Table of shear modulus, bulk modulus and formation energy for crystals of four elements

Each row is one of 20 crystals of four elements. The columns give the shear modulus, bulk modulus and formation energy. These are calculated values, obtained with SevenNet-0 in SevenNet.

```
crystal,shear modulus (GPa),bulk modulus (GPa),formation energy (eV/atom)
AlGa3In2Sb6 (P3m1),13.6,39.62,-0.13
Sr2Mn2ZnSn3 (I4mm),15.0,27.44,-0.13
MgCd4HgS6 (Cm),15.1,51.67,-0.68
AlIn3C2O2 (P3m1),17.3,118.33,-0.28
AlGa2SbAs2 (Imm2),21.4,51.78,-0.30
NaLaCd4P4 (P2/m),22.6,54.35,-0.51
CaGaAsO (P6_3mc),25.2,47.38,-1.57
Al4SbAs2P (P3m1),26.3,65.52,-0.42
PtRuSiGe (Pmc2_1),26.5,101.65,-0.56
MgZnCd2O4 (R3m),26.9,101.65,-1.50
Al4In4P7N (Cm),28.2,71.10,-0.36
Al4CoNiPt2 (Pm),28.9,120.85,-0.76
AlGaInP3 (Imm2),30.2,72.45,-0.42
ScGa2InO6 (P1),33.5,129.82,-2.15
LiNi3Cu3Sn (Amm2),37.5,132.81,-0.06
ZrTa2NiSi4 (Pm),46.2,145.46,-0.56
YSc2AlO6 (P-6m2),52.5,151.71,-3.25
Co4PdPt2Ir (P2/c),67.0,204.48,0.01
CrW2MoN4 (P-3m1),68.5,384.91,-0.40
Zr3TiNb2N6 (C2/m),94.5,289.00,-1.46
```

The highest bulk modulus belongs to CrW2MoN4 (384.91 GPa). The lowest bulk modulus belongs to Sr2Mn2ZnSn3 (27.44 GPa). Crystals with a higher bulk modulus mostly have a higher shear modulus as well. There are exceptions.

The trend does not hold for AlIn3C2O2 and Al4SbAs2P. Bulk modulus: 118.33 GPa for AlIn3C2O2, 65.52 GPa for Al4SbAs2P. Shear modulus: 17.3 GPa for AlIn3C2O2, 26.3 GPa for Al4SbAs2P. So AlIn3C2O2 has the higher bulk modulus, but its shear modulus is lower. For the 3 crystals that contain nitrogen, the bulk modulus averages 248.34 GPa. For the remaining crystals it averages 95.12 GPa.